# In-plane Young's modulus and density of states near the Fermi level for a set of single layers

This entry records calculated in-plane Young's modulus and density of states near the Fermi level for 9 single layers. All values were obtained with r2SCAN as implemented in GPAW 26.7.0.

```
crystal  in-plane Young's modulus (N/m)  DOS within 0.2 eV of the Fermi level (states/eV per atom)
Ge                                57.53                                                       0.09
ZrTeSe                            61.59                                                       0.21
NbTe2                             63.98                                                       0.96
HfTeS                             67.06                                                       0.08
TaMoTe4                           67.86                                                       0.66
TaTe2                             71.37                                                       0.88
MoTe2                             82.15                                                       0.16
WMoTe4                            86.96                                                       0.12
Re2SeS3                           91.48                                                       0.28
```

Re2SeS3 shows the highest in-plane Young's modulus, 91.48 N/m, whereas Ge shows the lowest, 57.53 N/m. The table does not suggest any clear connection between the in-plane Young's modulus and the density of states near the Fermi level. Of the crystals in the table, 3 contain molybdenum. Their mean in-plane Young's modulus is 78.99 N/m, while that of the other crystals is 68.84 N/m. HfTeS and TaMoTe4 have nearly the same in-plane Young's modulus (67.06 N/m and 67.86 N/m) but clearly different values of the density of states near the Fermi level (0.08 states/eV per atom and 0.66 states/eV per atom).